The minimum optical phonon frequency and Young's modulus listed here for 13 crystals of space group P-6m2 are calculated values. We obtained them with PBE in Quantum ESPRESSO.

```json
[
  {"crystal": "Y2MgTe4", "min. optical phonon at Γ (cm⁻¹)": 27.74, "Young's modulus (GPa)": 13},
  {"crystal": "Cs3BrCl2", "min. optical phonon at Γ (cm⁻¹)": 28.86, "Young's modulus (GPa)": 13},
  {"crystal": "Tl3ICl2", "min. optical phonon at Γ (cm⁻¹)": 18.65, "Young's modulus (GPa)": 14},
  {"crystal": "RbPb2PBr2", "min. optical phonon at Γ (cm⁻¹)": 33.16, "Young's modulus (GPa)": 34},
  {"crystal": "YAlN2", "min. optical phonon at Γ (cm⁻¹)": -353.79, "Young's modulus (GPa)": 138},
  {"crystal": "LiScO2", "min. optical phonon at Γ (cm⁻¹)": 257.39, "Young's modulus (GPa)": 153},
  {"crystal": "ScGaIn2O6", "min. optical phonon at Γ (cm⁻¹)": 75.40, "Young's modulus (GPa)": 169},
  {"crystal": "ScV2BrN2", "min. optical phonon at Γ (cm⁻¹)": 59.88, "Young's modulus (GPa)": 173},
  {"crystal": "ZrMoN2", "min. optical phonon at Γ (cm⁻¹)": 124.06, "Young's modulus (GPa)": 333},
  {"crystal": "Nb2CO", "min. optical phonon at Γ (cm⁻¹)": 187.05, "Young's modulus (GPa)": 405},
  {"crystal": "TiNbN2", "min. optical phonon at Γ (cm⁻¹)": 210.50, "Young's modulus (GPa)": 441},
  {"crystal": "Nb3CN2", "min. optical phonon at Γ (cm⁻¹)": 153.54, "Young's modulus (GPa)": 455},
  {"crystal": "Nb2MoCN2", "min. optical phonon at Γ (cm⁻¹)": 155.27, "Young's modulus (GPa)": 478}
]
```

- The 4 crystals that contain niobium have a mean Young's modulus of 445 GPa. The others have a mean of 116 GPa.
- Across the table, a higher Young's modulus tends to go with a higher minimum optical phonon frequency.
- Nb3CN2 and LiScO2 are an example where the tendency fails: the Young's modulus of Nb3CN2 is higher (455 GPa against 153 GPa), and still its minimum optical phonon frequency, 153.54 cm⁻¹, is lower than the 257.39 cm⁻¹ found for LiScO2.
- YAlN2 and Cs3BrCl2 also go against the tendency. The Young's modulus of YAlN2 is 138 GPa and that of Cs3BrCl2 is 13 GPa, while their minimum optical phonon frequencies are -353.79 cm⁻¹ and 28.86 cm⁻¹, so the minimum optical phonon frequency of YAlN2 is lower.

In the phonon table, a negative frequency stands for an imaginary one. If you see such a value, the structure is not stable in the form given here.